### Results for crystals of space group Pmm2 that contain sulfur: minimum direct gap and lattice parameter a

The table lists minimum direct gap and lattice parameter a for 6 crystals of space group Pmm2 that contain sulfur, calculated with LAK in VASP 6.6.1. The atomic mass column needs no calculation. Each value derives from the formula.

| crystal | minimum direct gap (eV) | mean atomic mass (u) | a (Å) |
|---|---|---|---|
| ZnCdSeS | 1.696 | 72.21 | 4.0963 |
| KYSO | 1.974 | 44.02 | 3.7978 |
| CdHgSeS | 0.446 | 106.01 | 4.3463 |
| CdPbSeS | 1.782 | 107.66 | 4.4127 |
| MgZn3S4 | 3.276 | 43.59 | 3.8923 |
| MgCdSeS | 2.359 | 61.94 | 4.2032 |

Crystals with a larger lattice parameter a tend to have a higher mean atomic mass as well. Not every pair follows the rule. The lattice parameter a of MgZn3S4 is larger than that of KYSO, 3.8923 Å against 3.7978 Å, yet its mean atomic mass, 43.59 u, is lower than that of KYSO, 44.02 u. The largest lattice parameter a belongs to CdPbSeS (4.4127 Å), the smallest to KYSO (3.7978 Å).